Formation energies in a set of crystals of space group R-3 that contain nitrogen

We used VASP 6.6.1 with PBEsol to calculate the formation energies of 13 crystals of space group R-3 that contain nitrogen. The table shows what came out. Unlike the other columns, the mean atomic mass is taken from the formula and not from the calculations.

| crystal | mean atomic mass (u) | formation energy (eV/atom) |
|---|---|---|
| NaLiN2O6 | 15.4 | -1.08 |
| Li16Ta2N8O | 22.3 | -1.00 |
| RbSn2N3O12 | 30.9 | -0.63 |
| BaNi2N2O8 | 31.6 | -0.77 |
| Ti3CN | 33.9 | -1.20 |
| Li2NbOsN6 | 38.1 | 0.29 |
| KAuC2N2 | 48.0 | -0.04 |
| TaNb6N7 | 59.7 | -1.21 |
| Zr3CN | 59.9 | -1.15 |
| TaRu6N7 | 63.2 | 0.27 |
| CsAuC2N2 | 63.7 | -0.04 |
| Zr3Hf3C2N2 | 86.1 | -1.16 |
| TaW6N7 | 98.7 | -0.21 |

For these crystals, the formation energy does not follow the mean atomic mass in any obvious way. The formation energy ranges from -1.21 eV/atom for TaNb6N7 up to 0.29 eV/atom for Li2NbOsN6. It is worth remembering that some of these crystals exist only on paper, and calculations of this kind do not show which ones can be made.